# Densities of states near the Fermi level for a set of crystals of space group P4mm

For this part of the work we calculated the densities of states near the Fermi level of 14 crystals of space group P4mm, using LDA as implemented in FLEUR, and the results are collected in the table below. Structural relaxation had already been carried out with rev-vdW-DF2 before these values were calculated. The column for mean atomic mass is derived from the formulas alone and required no calculation.

```
crystal     DOS within 0.2 eV of the Fermi level (states/eV per atom)  mean atomic mass (u)
CaZnSn2Se4                                                       0.22                    82
Ni2SeS                                                           1.18                    57
Cd4TeSeS2                                                        0.13                    90
In2CuAg                                                          0.37                   100
Fe2TeSe                                                          0.94                    80
Co2SeS                                                           1.17                    57
TlAuO2                                                           0.72                   108
Fe2SeS                                                           0.64                    56
Cr2TeSe                                                          0.92                    78
Sb4PI                                                            0.49                   107
Cu2SeS                                                           0.74                    60
Al2CuAg                                                          0.35                    56
ZnCuO2                                                           0.23                    40
CuAgSn2                                                          0.45                   102
```

No consistent trend links the density of states near the Fermi level to the mean atomic mass across these crystals. Although the mean atomic mass of Ni2SeS (57 u) is very close to that of Al2CuAg (56 u), the two differ clearly in density of states near the Fermi level, with 1.18 states/eV per atom against 0.35 states/eV per atom. Among these crystals, Ni2SeS has the highest density of states near the Fermi level, at 1.18 states/eV per atom, while Cd4TeSeS2 has the lowest, at 0.13 states/eV per atom. The mean density of states near the Fermi level of the 8 crystals that contain selenium is 0.74 states/eV per atom. The crystals that remain have a mean density of states near the Fermi level of 0.43 states/eV per atom.